The following values of the band gap on the k-point mesh and maximum atomic spin moment refer to 12 crystals of space group P4_2/mnm and were obtained from PBE+U calculations performed with VASP. Zero stands for any gap under 0.1 eV. While the other quantities are calculated, the mean atomic mass is fixed by the chemical formula.

| crystal | mean atomic mass (u) | gap on the k-point mesh (eV) | max. spin moment of an atom (μB) |
|---|---|---|---|
| Rb2Zn4Fe2O7 | 44 | 1.1 | 3.68 |
| Li2FeCuO3 | 26 | 0.0 | 4.03 |
| Cs4K2Fe2O5 | 62 | 1.7 | 3.67 |
| Mn2ReO6 | 44 | 0.0 | 4.21 |
| GdRe4Si2 | 137 | 0.0 | 6.89 |
| Ta2VO6 | 57 | 1.0 | 2.61 |
| EuNi4P2 | 64 | 0.0 | 6.62 |
| GdCr4Ga2 | 72 | 0.0 | 6.97 |
| Na2LiCrO3 | 22 | 1.6 | 2.88 |
| MnCu3O3 | 42 | 0.0 | 3.92 |
| EuRu4P2 | 88 | 0.0 | 6.61 |
| EuFe4P2 | 62 | 0.0 | 6.65 |

In general, a larger band gap on the k-point mesh goes together with a smaller maximum atomic spin moment in this set, although the relation is not strict. An exception is Cs4K2Fe2O5 compared with Ta2VO6: its band gap on the k-point mesh is larger, 1.7 eV against 1.0 eV, yet its maximum atomic spin moment, 3.67 μB, is larger than the 2.61 μB of Ta2VO6. The 7 crystals that contain oxygen have a mean maximum atomic spin moment of 3.57 μB, against 6.75 μB for the remaining entries. Among the crystals listed, GdCr4Ga2 has the largest maximum atomic spin moment, at 6.97 μB, and Ta2VO6 the smallest, at 2.61 μB.